# Calculated substitution energy and change in volume per atom for oxygen-doped crystals

For 10 oxygen-doped crystals, the substitution energy and change in volume per atom were computed at the r2SCAN level in VASP 6.6.1 and are listed here.

| crystal | crystal structure | defect | substitution energy (eV) | change in volume (%) |
|---|---|---|---|---|
| Zr2NbCN2 | Imm2 | O-doped, cell of 30 atoms | -1.57 | 0.198 |
| WN | WC type | O-doped, cell of 36 atoms | -0.60 | 1.337 |
| YSc2N3 | I4/mmm | O-doped, cell of 30 atoms | -3.05 | -0.388 |
| Ba3NaN | P6_3/mmc | O-doped, cell of 30 atoms | -3.39 | -0.846 |
| Si2GeC | Pmm2 | O-doped, cell of 32 atoms | -3.36 | 0.907 |
| YC2 | I4/mmm | O-doped, cell of 24 atoms | -2.25 | 0.036 |
| Ti8C5 | R-3m | O-doped, cell of 26 atoms | -4.04 | -0.623 |
| LiHF2 | R-3m | O-doped, cell of 32 atoms | 4.25 | 0.510 |
| Ti2CN | R-3m | O-doped, cell of 28 atoms | -1.93 | 0.308 |
| Hf2CN | R-3m | O-doped, cell of 28 atoms | -1.46 | 0.123 |

There was a general trend in the table for the substitution energy to be higher when the change in volume per atom was larger. Comparing O-doped Si2GeC with O-doped Hf2CN gave an exception. O-doped Si2GeC had a larger change in volume per atom, 0.907 % against 0.123 %, and still a substitution energy that was lower, -3.36 eV against -1.46 eV. The largest change in volume per atom in the table was found for O-doped WN, at 1.337 %. The smallest change in volume per atom was that of O-doped Ba3NaN, at -0.846 %. Defect energies are for neutral defects, with atoms exchanged with the pure elements.